The band gaps of 7 crystals of space group Cm that contain arsenic were computed with VASP, using PBE, and are shown in the following table. The mean atomic mass is given by the formula of each crystal and was not computed. Keep in mind that PBE usually gives band gaps smaller than those found in measurements.

| crystal | mean atomic mass (u) | band gap (eV) |
|---|---|---|
| Al4Ga4As3P5 | 47.9 | 1.306 |
| Ga3In3AsP5 | 65.3 | 0.472 |
| ScAlGa4As6 | 66.7 | 0.559 |
| AlGaIn3As2P3 | 68.4 | 0.510 |
| Ga5SbAs4 | 77.0 | 0.000 |
| Y2In3BAs6 | 81.9 | 0.000 |
| Ga4InSb2As3 | 86.2 | 0.000 |

The 3 crystals that contain aluminium have a mean band gap of 0.792 eV. For the others, the mean is 0.118 eV. Crystals with a higher mean atomic mass mostly have a smaller band gap. One exception is ScAlGa4As6. Its mean atomic mass is higher than that of Ga3In3AsP5 (66.7 u against 65.3 u), and still its band gap, at 0.559 eV, is larger than that of Ga3In3AsP5, at 0.472 eV.